Data brief: elastic constant C12 and density of crystals of three elements

This brief records the elastic constant C12 and density calculated for 12 crystals of three elements. All values came from PET-MAD-S 1.6 calculations run in UPET.

| crystal | C12 (GPa) | density (g/cm³) |
|---|---|---|
| Ta5MoC6 (P-3m1) | 149.37 | 13.532 |
| TiWC (P3m1) | 134.49 | 10.838 |
| HfNbGe2 (P4/mmm) | 172.53 | 9.202 |
| AlGaAu (R-3m) | 78.64 | 8.774 |
| Ti2RuMo (P4/mmm) | 109.76 | 7.990 |
| Li2CuBi (Heusler) | 47.63 | 7.094 |
| Zr2AlSb3 (P-4m2) | 63.20 | 6.963 |
| AgPN2 (I-42d) | 118.65 | 6.254 |
| Cd2SeS (P3m1) | 46.80 | 5.160 |
| Sc5InN6 (P4/mmm) | 73.85 | 5.099 |
| Si4Ge7Sn3 (R3m) | 40.94 | 4.737 |
| Si6GePb (P3m1) | 45.51 | 4.104 |

Across the table, the density ranged from 4.104 g/cm³ for Si6GePb to 13.532 g/cm³ for Ta5MoC6. The elastic constant C12 mostly rose with the density across the table. AlGaAu and AgPN2 went against this tendency. AlGaAu had the higher density (8.774 g/cm³ against 6.254 g/cm³), yet its elastic constant C12 (78.64 GPa) was lower than that of AgPN2 (118.65 GPa).